Listed below are 13 crystals of the Cu3Au type and their lattice parameter a and shear modulus, each computed in CP2K with PBE.

```
crystal	a (Å)	shear modulus (GPa)
NbRu3	3.9088	129.34
TaIr3	3.9146	215.60
AlPt3	3.9164	100.71
GaPt3	3.9428	84.76
Pd3Ge	3.9476	51.74
NbZn3	3.9481	71.51
PdPt3	3.9624	65.19
PtMo3	3.9780	115.32
Ti3Zn	4.0240	52.80
InPt3	4.0526	68.82
Pt3Pb	4.1489	46.66
InCd3	4.5990	3.91
LaSn3	4.8616	24.09
```

In general, the shear modulus is lower where the lattice parameter a is larger. A counterexample is PtMo3, whose lattice parameter a (3.9780 Å) is larger than that of Pd3Ge (3.9476 Å) but whose shear modulus (115.32 GPa) is higher than the value for Pd3Ge (51.74 GPa). Of the crystals listed, TaIr3 has the highest shear modulus, 215.60 GPa, and InCd3 has the lowest shear modulus, 3.91 GPa.